Formation energy and volume per atom for a set of crystals of three elements

Below, 8 crystals of three elements are compared by their formation energy and volume per atom. Every entry is a calculated result, obtained with SevenNet-0 in SevenNet 0.13.0.

```
crystal,structure,formation energy (eV/atom),volume per atom (Å³)
YIn3O6,R3,-2.0782,13.7
YAuSn,P6_3mc,-0.8533,24.1
ZrPtP2,P4/nmm,-0.8047,16.5
Ti3VSi8,Amm2,-0.5348,14.0
V3Cr3Si2,R32,-0.5101,12.2
TiMoC2,P-3m1,-0.3845,10.6
AlMoB3,Cm,-0.2744,10.3
CdNi3N,Pm-3m,-0.0714,11.4
```

The formation energy and the volume per atom tend to move in opposite directions. The tendency does not hold for ZrPtP2 and YIn3O6: ZrPtP2 has the higher formation energy, -0.8047 eV/atom against -2.0782 eV/atom, but a larger volume per atom, 16.5 Å³ against 13.7 Å³. The volume per atom ranges from 10.3 Å³ for AlMoB3 to 24.1 Å³ for YAuSn.